### Calculated substitution energy and density of states near the Fermi level of point defects in crystals that contain silver

This table lists the substitution energy and density of states near the Fermi level of 14 point defects in crystals that contain silver, calculated with PBEsol in the unnamed plane-wave code.

| crystal | crystal structure | defect | substitution energy (eV) | DOS within 0.4 eV of the Fermi level (states/eV per atom) |
|---|---|---|---|---|
| AgPt3 | Cu3Au type | Ti-doped, cell of 32 atoms | -3.95 | 0.9 |
| AgMo | P2_1/m | Ti-doped, cell of 32 atoms | -0.76 | 0.6 |
| Hf2AgSb3 | P-4m2 | Nb-doped, cell of 24 atoms | 0.69 | 0.5 |
| ZrAg5 | P4/mmm | Cu-doped, cell of 24 atoms | 0.24 | 0.5 |
| AlAgTe2 | Pm | Ni-doped, cell of 32 atoms | -0.59 | 0.4 |
| Ag4TeSe5 | I4/m | Bi-doped, cell of 30 atoms | 0.40 | 0.4 |
| Ag4SnBi | F-43m | Sb-doped, cell of 24 atoms | 0.19 | 0.3 |
| AgAu3 | Cu3Au type | Pd-doped, cell of 32 atoms | -0.13 | 0.3 |
| BaMgAgGe2 | I-4m2 | Zn-doped, cell of 45 atoms | 0.67 | 0.3 |
| NaAg2 | P6/mmm | In-doped, cell of 27 atoms | -0.38 | 0.3 |
| Cu2AgSn | Pmn2_1 | Ge-doped, cell of 32 atoms | 0.21 | 0.3 |
| Cu5AgSn2 | Pmm2 | Li-doped, cell of 32 atoms | -0.71 | 0.3 |
| Al5NiCu2Ag2 | Cm | Zn-doped, cell of 30 atoms | 0.28 | 0.3 |
| Ag5Pb2O6 | P-31m | In-doped, cell of 26 atoms | -1.48 | 0.1 |

The substitution energy doesn't follow the density of states near the Fermi level in any obvious pattern across this table. Among these, Nb-doped Hf2AgSb3 has the highest substitution energy (0.69 eV) and Ti-doped AgPt3 has the lowest substitution energy (-3.95 eV). The defects are neutral, and their energies are for atoms exchanged with the pure elements.